**Table of volume per atom and formation energy for crystals that contain aluminium**

The table below lists the volume per atom and formation energy of 12 crystals that contain aluminium, calculated with LDA in CP2K.

```
crystal         structure  volume per atom (Å³)  formation energy (eV/atom)
InAlSb2              P3m1                 30.94                     -0.1278
Al2Te2Se             R-3m                 24.59                     -0.4875
Sc2Al6Ga3InP12         P1                 21.11                     -0.5570
AlGa3As2P2             Pm                 20.96                     -0.4223
Al4As3P             Pm-3m                 17.22                     -0.2895
Al6As3PN2            P31m                 17.05                     -0.6769
AlGa3P2N2              Cm                 14.92                     -0.5146
Al3Cu2Ag             P2/m                 13.81                     -0.1182
AlInCdO4              R3m                 12.00                     -2.1126
Sc2AlGaO6              R3                  9.92                     -3.3050
Al3InB2N6              P1                  9.79                     -1.2183
YAlO3                Imma                  9.75                     -3.7107
```

Of the crystals listed, Al3Cu2Ag has the highest formation energy (-0.1182 eV/atom) and YAlO3 the lowest (-3.7107 eV/atom). On the whole, the formation energy tends to rise with the volume per atom. The tendency does not hold for Sc2Al6Ga3InP12 and Al3Cu2Ag. The volume per atom is 21.11 Å³ for Sc2Al6Ga3InP12 and 13.81 Å³ for Al3Cu2Ag, while the formation energy is -0.5570 eV/atom and -0.1182 eV/atom respectively, so the formation energy of Sc2Al6Ga3InP12 is lower. For Sc2AlGaO6, the volume per atom is 9.92 Å³ and the formation energy -3.3050 eV/atom. For Al3InB2N6, the figures are 9.79 Å³ and -1.2183 eV/atom, so a similar volume per atom comes with a clearly different formation energy.